# Minimum direct gaps computed for crystals that contain cadmium

The table below lists the minimum direct gaps of 10 crystals that contain cadmium, calculated with RPBE in GPAW. All structures used here were relaxed beforehand with PBE. Unlike the other columns, the mean atomic mass is determined by the formula alone and is not a result of the calculations.

```
crystal      structure  minimum direct gap (eV)  mean atomic mass (u)
MgZn3Cd2O6        P3m1                      0.2                  45.1
CsCd4As3        P4/mmm                      0.3                 100.9
ZnCdSnO4          Pmma                      0.6                  51.5
ZnCdTe2            R3m                      0.8                 108.2
AlGaCd3SnO8         Cm                      0.8                  48.6
MnCdTe2          I-42d                      1.5                 105.6
ZnCdH4            Cmmm                      1.6                  30.3
Zn3CdS4           P3m1                      1.7                  54.6
Zn2CdS3          I-4m2                      1.7                  56.6
CsRbCd2F6        Fm-3m                      3.4                  55.7
```

The minimum direct gap ranges from 0.2 eV for MgZn3Cd2O6 to 3.4 eV for CsRbCd2F6. In the present data, the minimum direct gap gives no reliable indication of the mean atomic mass. Averaged over the 3 crystals that contain oxygen, the minimum direct gap is 0.5 eV, and over the others 1.6 eV.